**Point defects in crystals that contain oxygen, calculated maximum atomic spin moment and gap between filled and empty levels**

For 7 point defects in crystals that contain oxygen, maximum atomic spin moment and gap between filled and empty levels were calculated with r2SCAN+rVV10 using the unnamed code. The results are listed below. The calculations used structures previously relaxed with HSE06.

```
crystal     crystal structure                      defect  max. spin moment of an atom (μB)  gap between filled and empty levels (eV)
Sr2GeO4                  Ama2   Y-doped, cell of 28 atoms                               0.2                                      0.84
MgWO4                    P2/c   P-doped, cell of 24 atoms                               0.4                                      1.02
AuPO4                    C2/c  Sn-doped, cell of 36 atoms                               0.5                                      1.14
TaNO                     C2/m  Ge-doped, cell of 36 atoms                               0.6                                      0.90
LiRuBi2O6              P2_1/c  Sn-doped, cell of 40 atoms                               1.6                                      0.35
BaNi2As2O8                R-3   P-doped, cell of 52 atoms                               1.7                                      2.72
Ba2LaRuO6                 R-3  Se-doped, cell of 30 atoms                               1.8                                      0.78
```

Gap between filled and empty levels does not follow maximum atomic spin moment in any clear way across this table. The largest gap between filled and empty levels in the table belongs to P-doped BaNi2As2O8 at 2.72 eV, the smallest to Sn-doped LiRuBi2O6 at 0.35 eV.